Below are 10 crystals that contain sulfur. We calculated their density, mean nearest-neighbour distance and maximum atomic spin moment with LDA, using CP2K 2026.2. The mean atomic mass is not a calculated result. It follows from the formula.

| crystal | structure | density (g/cm³) | mean nearest-neighbour distance (Å) | max. spin moment of an atom (μB) | mean atomic mass (u) |
|---|---|---|---|---|---|
| Na2Mn2CS | P4mm | 3.22 | 2.30 | 1.1 | 33.3 |
| MnZnS2 | Cm | 4.05 | 2.28 | 4.3 | 46.1 |
| MnZnS2 | R3m | 3.93 | 2.31 | 4.6 | 46.1 |
| MnCoS | half-Heusler | 6.53 | 2.29 | 3.5 | 48.6 |
| CrSBr | Pmmn | 4.34 | 2.38 | 3.1 | 54.7 |
| Co2SeS | P4mm | 6.08 | 2.17 | 0.0 | 57.2 |
| VMoSe2S2 | P-6m2 | 5.71 | 2.42 | 0.7 | 61.5 |
| Fe2Sb2PS | Pm | 7.29 | 2.31 | 0.7 | 69.7 |
| FeCoSb2PS | Pm | 7.27 | 2.31 | 0.8 | 70.2 |
| TiMoTe2S2 | P-6m2 | 6.20 | 2.58 | 0.0 | 77.2 |

Split the table into two groups. The 4 crystals that contain manganese have a mean maximum atomic spin moment of 3.4 μB. The rest have a mean of 0.9 μB. Crystals with a larger maximum atomic spin moment tend to have a lower mean atomic mass. Not all crystals follow it. FeCoSb2PS has a larger maximum atomic spin moment than Co2SeS, 0.8 μB versus 0.0 μB. Its mean atomic mass, however, is higher: 70.2 u versus 57.2 u.